Below are band gap and ionisation energy for 9 films with (001) faces. The values were computed with HSE06@PBE, using GPAW. All crystal structures come from a prior relaxation with LDA.

| crystal | crystal structure | film | band gap (eV) | ionisation energy (eV) |
|---|---|---|---|---|
| AlGaO3(001) | C2/m | 22.0 Å | 3.5 | 8.1 |
| SiGe(001) | Pmma | 16.5 Å, H-capped | 1.4 | 4.9 |
| ZrHfO4(001) | P2_1/c | 10.7 Å | 5.4 | 7.7 |
| SiO2(001) | P4_32_12 | 8.6 Å | 5.7 | 9.3 |
| RbF(001) | rock salt | 10.9 Å | 6.8 | 7.4 |
| ZrSO(001) | P2_13 | 11.3 Å | 3.2 | 5.3 |
| MgO(001) | rock salt | 10.4 Å | 5.2 | 6.5 |
| MgSiO3(001) | Pnma | 4.8 Å | 5.2 | 7.4 |
| NaF(001) | rock salt | 9.0 Å | 7.8 | 8.6 |

Band gap: maximum 7.8 eV (NaF(001)), minimum 1.4 eV (SiGe(001)). As a tendency, ionisation energy is higher in crystals whose band gap is larger. One exception: RbF(001), with band gap 6.8 eV, has an ionisation energy of 7.4 eV, while AlGaO3(001), with band gap 3.5 eV, has 8.1 eV. So RbF(001) has the larger band gap but its ionisation energy is lower.